In this section I turn to 14 crystals of four elements. Their density and volume per atom, as listed below, come from calculations with PBEsol that I carried out in Quantum ESPRESSO 7.5. I have included the mean atomic mass for reference. It is taken from the formula, not computed. I should add that these calculations say nothing about whether each of these crystals can actually be made. Some are known only from calculations.

| crystal | mean atomic mass (u) | density (g/cm³) | volume per atom (Å³) |
|---|---|---|---|
| Sc2AlBN4 (R3m) | 23 | 4.2 | 9.0 |
| ZrSiGe2O8 (P1) | 33 | 3.2 | 17.0 |
| CoPdSO (R3m) | 53 | 7.1 | 12.5 |
| TiIrRu2Si4 (Pm) | 69 | 8.5 | 13.5 |
| Al2In3BN6 (Cm) | 41 | 5.7 | 12.0 |
| YSc4Al2N7 (Cm) | 30 | 4.6 | 10.9 |
| Zr2Nb2CN3 (R-3m) | 53 | 7.7 | 11.3 |
| Li2ZrWO6 (R3) | 38 | 6.0 | 10.7 |
| ZnAgSbO4 (I-4) | 51 | 5.3 | 16.0 |
| Zn2GeSnN4 (Pc) | 47 | 6.4 | 12.3 |
| BaCaCu4O4 (I-4m2) | 50 | 5.6 | 14.7 |
| Al2CdS2O2 (Imma) | 37 | 4.4 | 14.2 |
| NaAuC2N2 (R-3) | 45 | 4.4 | 17.0 |
| NiPtSiGe (Pm) | 89 | 10.5 | 13.9 |

The density ranges from 3.2 g/cm³ for ZrSiGe2O8 to 10.5 g/cm³ for NiPtSiGe. By and large, density and mean atomic mass move in the same direction in this table. I note an exception in Li2ZrWO6 and ZnAgSbO4. Although Li2ZrWO6 has a higher density (6.0 g/cm³) than ZnAgSbO4 (5.3 g/cm³), its mean atomic mass of 38 u is lower than the 51 u found for ZnAgSbO4. Comparing ZnAgSbO4 with Li2ZrWO6, the heavier atoms of ZnAgSbO4 are outweighed by the larger space they fill. With a volume per atom of 16.0 Å³ against 10.7 Å³, ZnAgSbO4 ends up as the less dense crystal.